For 17 films that contain oxygen, the table gives the minimum direct gap and ionisation energy as rSCAN calculations in VASP yield them. Before these calculations, the crystal structures had been relaxed with r2SCAN.

| crystal | crystal structure | film | minimum direct gap (eV) | ionisation energy (eV) |
|---|---|---|---|---|
| GeO2(001) | P4_12_12 | 9.0 Å | 2.7 | 8.40 |
| TiO2(110) | P4_2/mnm | 16.2 Å | 2.0 | 7.68 |
| HfSiO4(010) | Cmmm | 6.6 Å | 2.7 | 7.67 |
| HfO2(100) | Pca2_1 | 7.8 Å | 4.6 | 7.52 |
| BaWO4(001) | I4_1/a | 12.5 Å | 5.0 | 7.28 |
| Ga2O3(0001) | R-3c | 9.0 Å | 3.5 | 7.10 |
| HfTiO4(010) | P2_12_12 | 10.1 Å | 3.2 | 7.10 |
| BSbO4(100) | I-4 | 4.8 Å | 3.9 | 6.62 |
| Nb2O5(010) | Pmmn | 19.3 Å | 2.2 | 6.14 |
| ZrSO(100) | P4/nmm | 5.4 Å | 2.0 | 5.97 |
| CdO(110) | zinc blende | 7.2 Å | 0.9 | 5.93 |
| MgHf2O5(001) | Cmcm | 10.4 Å | 4.3 | 5.71 |
| MgO(001) | rock salt | 10.5 Å | 4.3 | 5.54 |
| LiScO2(001) | P4_12_12 | 4.9 Å | 3.6 | 5.13 |
| Al4CO4(110) | Cmc2_1 | 9.6 Å | 0.3 | 4.21 |
| Y2O3(010) | Pccn | 18.2 Å | 2.4 | 4.03 |
| LaSO(110) | Cmce | 13.4 Å | 2.1 | 3.77 |

At the top of the range in ionisation energy stands GeO2(001) with 8.40 eV. At the bottom stands LaSO(110) with 3.77 eV. We find no clear connection between the minimum direct gap and the ionisation energy among these crystals.